Crystals that contain cadmium: volume per atom and density

Calculations with Stillinger-Weber in LAMMPS 22 Jul 2025 give the volume per atom and density of the 8 crystals that contain cadmium shown in the table. Unlike the other quantities, the mean atomic mass is taken from the formula rather than calculated.

```json
[
  {"crystal": "Zn2Cd3Te5 (Imm2)", "volume per atom (Å³)": 31.613, "mean atomic mass (u)": 110.60, "density (g/cm³)": 5.8},
  {"crystal": "CdSe (P4_2/mnm)", "volume per atom (Å³)": 30.129, "mean atomic mass (u)": 95.69, "density (g/cm³)": 5.3},
  {"crystal": "Cd2TeS (P6_3mc)", "volume per atom (Å³)": 29.130, "mean atomic mass (u)": 96.12, "density (g/cm³)": 5.5},
  {"crystal": "Cd3HgSe4 (Pc)", "volume per atom (Å³)": 27.794, "mean atomic mass (u)": 106.71, "density (g/cm³)": 6.4},
  {"crystal": "Zn4Cd8Te4Se5S3 (P1)", "volume per atom (Å³)": 27.098, "mean atomic mass (u)": 90.09, "density (g/cm³)": 5.5},
  {"crystal": "Zn4Cd8Te4SeS7 (P1)", "volume per atom (Å³)": 26.077, "mean atomic mass (u)": 82.27, "density (g/cm³)": 5.2},
  {"crystal": "ZnCd3S4 (Pmm2)", "volume per atom (Å³)": 23.476, "mean atomic mass (u)": 66.36, "density (g/cm³)": 4.7},
  {"crystal": "CdZnS2 (Cm)", "volume per atom (Å³)": 22.170, "mean atomic mass (u)": 60.48, "density (g/cm³)": 4.5}
]
```

- Mean atomic mass and density tend to rise together, a higher mean atomic mass mostly going with a higher density.
- The tendency does not hold for Zn2Cd3Te5 and Cd3HgSe4: the mean atomic mass of Zn2Cd3Te5 is higher (110.60 u against 106.71 u), while its density is lower (5.8 g/cm³ against 6.4 g/cm³).
- Zn2Cd3Te5 is less dense than Cd3HgSe4 despite its heavier atoms, because they take up more room, with a volume per atom of 31.613 Å³ against 27.794 Å³.
- For the 5 crystals that contain sulfur, the mean density is 5.1 g/cm³, against 5.8 g/cm³ for the others.